**Crystals that contain silicon: maximum zone-centre phonon frequency without LO shift, mean nearest-neighbour distance and density**

Listed below are the maximum zone-centre phonon frequency without LO shift, mean nearest-neighbour distance and density of 12 crystals that contain silicon, as calculated with MACE-MPA-0 in MACE. As with any set of calculations of this kind, it remains open whether every crystal can be made. Some are known only on paper.

| crystal | structure | max. phonon at Γ, no LO shift (cm⁻¹) | mean nearest-neighbour distance (Å) | density (g/cm³) |
|---|---|---|---|---|
| HfWSi4 | Cmmm | 353.1 | 2.67 | 9.035 |
| Li2CdSi2Sn | R3m | 337.4 | 2.63 | 4.084 |
| Si4Ge7Sn3 | R3m | 311.9 | 2.47 | 4.679 |
| Ti7NiSi8 | Cm | 414.1 | 2.43 | 4.430 |
| Co5Si3Ge2 | P4/mmm | 398.2 | 2.40 | 7.852 |
| NiSi | P2_13 | 359.4 | 2.35 | 6.432 |
| Si9C | Imm2 | 521.9 | 2.20 | 2.416 |
| SiSn3C2 | P3m1 | 864.9 | 2.17 | 5.942 |
| SiGeS2O2 | Cmmm | 750.6 | 2.04 | 4.030 |
| VSiO4 | I4_1md | 788.0 | 1.80 | 4.333 |
| Zn4SiGeO8 | I-4 | 836.0 | 1.79 | 4.749 |
| LaNbSi2O8 | I-4m2 | 985.7 | 1.76 | 4.698 |

Of all entries, HfWSi4 has the largest mean nearest-neighbour distance (2.67 Å) and LaNbSi2O8 the smallest (1.76 Å). Sorting by mean nearest-neighbour distance brings out a trend: the maximum zone-centre phonon frequency without LO shift is mostly lower where the mean nearest-neighbour distance is larger, even if not in every case.

One exception is HfWSi4: its mean nearest-neighbour distance is larger than that of Si4Ge7Sn3 (2.67 Å against 2.47 Å), yet its maximum zone-centre phonon frequency without LO shift is higher, at 353.1 cm⁻¹ against 311.9 cm⁻¹. A close match in mean nearest-neighbour distance does not mean a close match in maximum zone-centre phonon frequency without LO shift. Si9C has 2.20 Å and SiSn3C2 2.17 Å, yet the maximum zone-centre phonon frequency without LO shift is 521.9 cm⁻¹ for the one and 864.9 cm⁻¹ for the other.